**Calculated density and volume per atom of crystals of the WC type**

The data set covers 6 crystals of the WC type. Their density and volume per atom are computed values, from r2SCAN+D4 calculations run in VASP. The mean atomic mass is not a calculated result. It follows directly from the chemical formula.

| crystal | density (g/cm³) | volume per atom (Å³) | mean atomic mass (u) |
|---|---|---|---|
| AgRh | 11.47 | 15.3 | 105 |
| PdTe | 8.69 | 22.4 | 117 |
| CrN | 6.90 | 7.9 | 33 |
| SiSe | 4.45 | 20.0 | 54 |
| CaI | 4.22 | 32.8 | 83 |
| MgO | 3.52 | 9.5 | 20 |

In most cases, the entries with a higher mean atomic mass are also those with a higher density. One counter-example is CaI, whose mean atomic mass of 83 u is higher than the 33 u of CrN. Even so, its density is lower, at 4.22 g/cm³ compared with 6.90 g/cm³. With 32.8 Å³ per atom against 7.9 Å³, CaI is the less dense crystal, even though its atoms are heavier than those of CrN. At 11.47 g/cm³, the density of AgRh is the highest in the table, whereas that of MgO, at 3.52 g/cm³, is the lowest.